Table of density, volume per atom and basal-plane lattice thermal conductivity at 300 K for crystals of space group R-3m that contain oxygen

We calculated the density, volume per atom and basal-plane lattice thermal conductivity at 300 K of 9 crystals of space group R-3m that contain oxygen with PET-MAD-S 1.6 in UPET. The table collects the results. Unlike the other columns, the mean atomic mass follows directly from the formula.

```
crystal	density (g/cm³)	volume per atom (Å³)	mean atomic mass (u)	basal-plane lattice thermal conductivity at 300 K (W/(m K))
RbTlO2	7.93	16.8	80.5	5
NaTlO2	8.05	13.4	64.8	6
LaOF	6.05	15.9	58.0	8
InCuO2	6.40	13.7	52.6	16
KLaO2	4.70	18.5	52.5	6
KYO2	4.12	16.1	40.0	9
CuScO2	4.59	12.7	35.1	21
KScO2	3.52	13.7	29.0	10
MgO	3.57	9.4	20.2	22
```

As a tendency, a smaller volume per atom is found together with a higher basal-plane lattice thermal conductivity at 300 K. One exception is KYO2, whose basal-plane lattice thermal conductivity at 300 K (9 W/(m K)) is higher than that of NaTlO2 (6 W/(m K)) while its volume per atom (16.1 Å³) is larger than that of NaTlO2 (13.4 Å³).